This table gathers distance to the site's neighbours and change in volume per atom for 15 silicon-doped crystals that contain phosphorus. All of them came from SevenNet-0 calculations run in SevenNet 0.13.0.

```
crystal,crystal structure,defect,mean distance to neighbours (Å),change in volume (%)
B2PN,R3m,"Si-doped, cell of 28 atoms",1.7578,2.32
AlBPN,P3m1,"Si-doped, cell of 36 atoms",1.8244,2.12
AlInP2,R3m,"Si-doped, cell of 28 atoms",2.2986,-2.70
Al4GaP5,Imm2,"Si-doped, cell of 30 atoms",2.3148,-0.82
Al2GaP3,P3m1,"Si-doped, cell of 24 atoms",2.3264,-1.09
AlGa4In3P8,Pm,"Si-doped, cell of 32 atoms",2.3312,-0.49
Ga4PN3,P3m1,"Si-doped, cell of 32 atoms",2.3499,0.20
Al4Ga4As5P3,Pm,"Si-doped, cell of 32 atoms",2.4122,-0.53
Ga4SbAsP2,R3m,"Si-doped, cell of 32 atoms",2.4240,-1.86
Ga3As2P,I-4m2,"Si-doped, cell of 30 atoms",2.4297,-0.17
AlP,wurtzite,"Si-doped, cell of 36 atoms",2.4299,0.64
Ga2SbP,R3m,"Si-doped, cell of 32 atoms",2.5102,-0.20
Al3In5Sb6P2,Pm,"Si-doped, cell of 32 atoms",2.5333,0.73
Mo2As3P,Cm,"Si-doped, cell of 36 atoms",2.5764,0.09
In3As2P,P3m1,"Si-doped, cell of 24 atoms",2.5963,0.97
```

The largest change in volume per atom belonged to Si-doped B2PN (2.32 %), the smallest to Si-doped AlInP2 (-2.70 %). No clear link between the change in volume per atom and the distance to the site's neighbours emerged from these values. For the 3 crystals that contain nitrogen, the average change in volume per atom was 1.55 %. The remaining crystals averaged -0.45 %.